Crystals of space group C2 and their calculated shear modulus and transverse speed of sound

The table below lists the shear modulus and transverse speed of sound of 11 crystals of space group C2, calculated with PBEsol in Quantum ESPRESSO. The mean atomic mass is not a calculated quantity but follows directly from the chemical formula.

| crystal | shear modulus (GPa) | mean atomic mass (u) | transverse speed of sound (km/s) |
|---|---|---|---|
| ScInSi2O7 | 67 | 29.81 | 3.98 |
| GeC3O8 | 77 | 19.72 | 4.58 |
| LaYSi2O7 | 45 | 36.00 | 3.21 |
| Ga3As2PO12 | 22 | 32.33 | 2.36 |
| Ga3AsP2O12 | 24 | 29.89 | 2.55 |
| AlAgAs2P2 | 28 | 57.77 | 2.43 |
| Li4ZrTiO6 | 77 | 21.90 | 4.42 |
| TeSe | 20 | 103.29 | 1.82 |
| Al4N3F3 | 94 | 20.69 | 5.17 |
| Si2GeSnO8 | 22 | 31.29 | 2.53 |
| YScSi2O7 | 64 | 27.46 | 4.11 |

Among the crystals considered, Al4N3F3 has the highest transverse speed of sound (5.17 km/s) and TeSe the lowest (1.82 km/s). Crystals with a higher transverse speed of sound tend to have a higher shear modulus as well. Not all crystals follow this pattern. The transverse speed of sound is higher for Ga3AsP2O12 (2.55 km/s) than for AlAgAs2P2 (2.43 km/s), whereas the shear modulus of Ga3AsP2O12 (24 GPa) is lower than that of AlAgAs2P2 (28 GPa). The mean transverse speed of sound is 2.45 km/s for the 3 crystals that contain phosphorus and 3.73 km/s for the rest of the set.